Surface energy and mean nearest-neighbour distance of films that contain lanthanum

For 9 films that contain lanthanum, the surface energy and mean nearest-neighbour distance given below were obtained from MACE-MPA-0 calculations performed with MACE 0.3.16.

| crystal | crystal structure | film | surface energy (J/m²) | mean nearest-neighbour distance (Å) |
|---|---|---|---|---|
| NaLaO2(001) | I4_1/amd | 11.4 Å | 0.506 | 2.398 |
| LaBiTe2O(110) | P4/nmm | 6.4 Å | 0.511 | 2.668 |
| La2SeO2(11-20) | P-3m1 | 6.1 Å | 0.826 | 2.469 |
| La2CuO4(100) | I4/mmm | 8.0 Å | 0.872 | 2.158 |
| LaSO(110) | Cmce | 5.4 Å | 0.887 | 2.158 |
| Ba2LaNbO6(010) | C2/m | 6.1 Å | 0.922 | 2.152 |
| LaC2(100) | I4/mmm | 7.8 Å | 1.119 | 1.742 |
| SrLaGaO4(100) | I4mm | 5.8 Å | 1.140 | 2.092 |
| LaYO3(11-20) | P3m1 | 5.7 Å | 1.195 | 2.220 |

Of all entries, LaBiTe2O(110) shows the largest mean nearest-neighbour distance, 2.668 Å, and LaC2(100) the smallest, 1.742 Å. For most of the crystals, a higher surface energy goes together with a smaller mean nearest-neighbour distance. An exception is LaYO3(11-20): its surface energy (1.195 J/m²) is higher than that of Ba2LaNbO6(010) (0.922 J/m²), yet its mean nearest-neighbour distance (2.220 Å) is larger than that of Ba2LaNbO6(010) (2.152 Å).